## Calculated Young's modulus and elastic constant C11, crystals of space group Im-3m

Calculated values of Young's modulus and elastic constant C11 for 6 crystals of space group Im-3m are given below. All runs used MEAM in LAMMPS 22 Jul 2025.

```json
[
  {"crystal": "Mn3Fe5", "Young's modulus (GPa)": 201.0, "C11 (GPa)": 221.2},
  {"crystal": "Fe4Co3Ni", "Young's modulus (GPa)": 185.5, "C11 (GPa)": 236.2},
  {"crystal": "Mn3Co5", "Young's modulus (GPa)": 93.3, "C11 (GPa)": 184.3},
  {"crystal": "LiMg7", "Young's modulus (GPa)": 45.2, "C11 (GPa)": 43.8},
  {"crystal": "Li3Mg5", "Young's modulus (GPa)": 30.5, "C11 (GPa)": 28.8},
  {"crystal": "Li7Mg", "Young's modulus (GPa)": 8.4, "C11 (GPa)": 9.6}
]
```

The Young's modulus was highest for Mn3Fe5 (201.0 GPa) and lowest for Li7Mg (8.4 GPa). The table showed a tendency for the elastic constant C11 to be higher in crystals whose Young's modulus was higher. One case ran the other way: Mn3Fe5, with the higher Young's modulus (201.0 GPa against 185.5 GPa for Fe4Co3Ni), had an elastic constant C11 of 221.2 GPa, lower than the 236.2 GPa of Fe4Co3Ni. The 3 crystals that contain magnesium had a mean Young's modulus of 28.0 GPa. The others had a mean of 159.9 GPa.